### Band gaps of crystals that contain rubidium from calculation

For 16 crystals that contain rubidium, the band gaps listed here were calculated with PBE, using FLEUR. The mean atomic mass in the table is not a result of the calculations but follows from the formula.

```
crystal     structure  mean atomic mass (u)  band gap (eV)
CsRbAu2        P4/mmm                   153          0.746
RbAu3Se2        P-3m1                   139          1.726
RbAuSe           Cmcm                   120          1.722
RbYAg8           C2/m                   104          0.000
RbCd2AsS        I-4m2                    83          0.000
RbLi2I3          Immm                    80          3.593
CsRb3ICl3       Pm-3m                    78          4.384
CsRb3Br2F2     I4/mmm                    73          4.149
CsRbHfCl6       F-43m                    68          4.219
RbKHfCl6        F-43m                    57          4.126
RbCu4S3        P4/mmm                    54          0.000
Rb2Sn2O5       P4/mmm                    54          0.000
Rb2HfF6         P-3m1                    51          7.115
Rb2SnF6         P-3m1                    45          5.218
RbKCu2F6        Fm-3m                    37          0.000
Rb3NaH4          Pmmm                    35          2.384
```

Across these crystals, the mean atomic mass does not follow the band gap in any evident way. For the 3 crystals that contain hafnium, the band gap averages 5.153 eV, whereas the other crystals average 1.840 eV.